## Computed distance to the site's neighbours and change in volume per atom of selected point defects in crystals that contain mercury

Calculations were carried out with VASP 6.6.1 at the PBE level for 11 point defects in crystals that contain mercury. The distance to the site's neighbours and change in volume per atom obtained are listed below.

```
crystal        crystal structure                                             defect  mean distance to neighbours (Å)  change in volume (%)
ZnHg4Se5                     R3m                                             25% Au                           2.5992                 -3.58
InHg                        R-3m                                           12.5% Zn                           3.0383                 -3.20
Cd3Hg2Te5                  I-4m2                                             10% As                           2.6346                 -2.46
ZnHgC2O6                     R-3                         Li-doped, cell of 40 atoms                           2.3320                 -2.23
Cd3Hg3Te2SeS3               P31m                         Au-doped, cell of 36 atoms                           2.6304                 -1.06
Mg5Hg3                  P6_3/mcm                         Zn-doped, cell of 32 atoms                           3.0113                 -0.90
CdHgTeS                     Pmm2    12.5% Au, +2% biaxial strain in the (001) plane                           2.6370                 -0.78
HgCdSe2                    P-4m2  12.5% Al, +0.5% biaxial strain in the (001) plane                           2.4622                 -0.67
Cd3Hg2SeS4                   R3m                                             25% In                           2.6170                  1.40
Cd5HgTe4Se2                 P3m1                         Cl-doped, cell of 36 atoms                           2.9340                  1.45
Zn4HgTe5                     R3m                                             25% Al                           2.7234                  3.36
```

No clear relation between the distance to the site's neighbours and the change in volume per atom is apparent in this table. Averaged over the 3 crystals that contain zinc, the distance to the site's neighbours is 2.5515 Å. For the remaining crystals, the average is 2.7456 Å.